Calculated maximum atomic spin moment and gap between filled and empty levels of point defects in crystals that contain oxygen

The table below lists the maximum atomic spin moment and gap between filled and empty levels of 11 point defects in crystals that contain oxygen. All values were calculated with r2SCAN0 using the unnamed code. These calculations start from structures that had been relaxed with PBEsol, not with the method used for the values themselves.

| crystal | crystal structure | defect | max. spin moment of an atom (μB) | gap between filled and empty levels (eV) |
|---|---|---|---|---|
| SiCO4 | P2 | Si vacancy (site 2 of 2), cell of 35 atoms | 0.67 | 4.42 |
| LaGaO3 | Imma | Ti-doped, cell of 30 atoms | 0.73 | 4.32 |
| La2Ti2O7 | Cmc2_1 | 7.14% N | 0.63 | 3.07 |
| Zr3GeO8 | Cmmm | Zr vacancy (site 1 of 2), cell of 23 atoms | 0.97 | 2.56 |
| BaMnO3 | cubic perovskite | O interstitial, cell of 41 atoms | 2.60 | 2.42 |
| InGaZnO4 | R3m | Hg-doped, cell of 28 atoms | 0.32 | 1.99 |
| Li2PNO2 | Cmc2_1 | Ge-doped, cell of 36 atoms | 0.49 | 1.69 |
| GaInO3 | C2/m | 25% Zn | 0.66 | 1.59 |
| ZrHf2TiO8 | P-42m | Cu interstitial, cell of 49 atoms | 0.35 | 0.00 |
| AlGaCu2O4 | C2/m | Cu vacancy, +2.4% biaxial strain in the (10-10) plane, cell of 31 atoms | 0.38 | 0.00 |
| Al3GaO6 | R3 | Zn-doped, cell of 40 atoms | 0.12 | 0.00 |

The maximum atomic spin moment of the O interstitial in BaMnO3, 2.60 μB, is the largest in the table, while that of Zn-doped Al3GaO6, 0.12 μB, is the smallest. There is a tendency in the table for the maximum atomic spin moment to be larger where the gap between filled and empty levels is larger. We should not read too much into this tendency. For the Si vacancy in SiCO4 the gap between filled and empty levels is 4.42 eV and for the O interstitial in BaMnO3 it is 2.42 eV, so the Si vacancy in SiCO4 has the larger gap between filled and empty levels. Its maximum atomic spin moment, however, is smaller, at 0.67 μB against 2.60 μB.